### Calculated minimum optical phonon frequency, mean nearest-neighbour distance and density of states near the Fermi level for crystals of the Cu3Au type

The table gives calculated minimum optical phonon frequency, mean nearest-neighbour distance and density of states near the Fermi level for 6 crystals of the Cu3Au type. The calculations were done in VASP at the PBE+rVV10L level.

\begin{tabular}{lrrr}
\hline
crystal & min. optical phonon at Γ (cm⁻¹) & mean nearest-neighbour distance (Å) & DOS within 0.2 eV of the Fermi level (states/eV per atom) \\
\hline
La3Pb & 72 & 3.5743 & 1.43 \\
La3In & 39 & 3.5642 & 1.43 \\
AuSn3 & 20 & 3.2612 & 0.39 \\
Ag3Au & 98 & 2.9098 & 0.31 \\
AuPd3 & 123 & 2.8089 & 1.28 \\
Cu3Au & 119 & 2.6600 & 0.31 \\
\hline
\end{tabular}

Most of the time, the crystals whose minimum optical phonon frequency is higher are the ones whose mean nearest-neighbour distance is smaller. This does not hold for La3Pb and AuSn3, though: the minimum optical phonon frequency of La3Pb is higher (72 cm⁻¹ compared with 20 cm⁻¹), yet its mean nearest-neighbour distance is larger than that of AuSn3 (3.5743 Å compared with 3.2612 Å).